For 9 crystals of space group C2/m, the density, volume per atom and formation energy given below were calculated with PET-OMat-S in UPET. Unlike the other columns, the mean atomic mass comes from the formula, not from the calculations.

```
crystal      density (g/cm³)  volume per atom (Å³)  formation energy (eV/atom)  mean atomic mass (u)
Si3C2                   2.92                 12.30                      0.2936                 21.66
YAl4N5                  4.46                  9.93                     -1.2201                 26.69
Sc2AlInN4               5.36                 11.15                     -1.1338                 35.97
CrWB8                   6.64                  8.06                     -0.1603                 32.23
SnPb5S6                 6.98                 26.70                     -0.5299                112.26
SnPb3Te2Se2             7.47                 32.05                     -0.4474                144.18
Pb4TeSeS2               7.67                 29.75                     -0.5048                137.44
CoCu3                   8.97                 11.56                      0.1217                 62.39
Fe4Co2NiPt             10.30                 11.99                     -0.0446                 74.38
```

SnPb3Te2Se2 has the largest volume per atom in the table, at 32.05 Å³, and CrWB8 the smallest, at 8.06 Å³. Ordered by volume per atom, the crystals fall roughly into the same order of mean atomic mass. One departure from this trend concerns Si3C2 and Sc2AlInN4. Although the volume per atom of Si3C2 is larger (12.30 Å³ versus 11.15 Å³), its mean atomic mass is lower (21.66 u versus 35.97 u). The calculations leave open whether each of these crystals can be made, and several exist only as theoretical structures.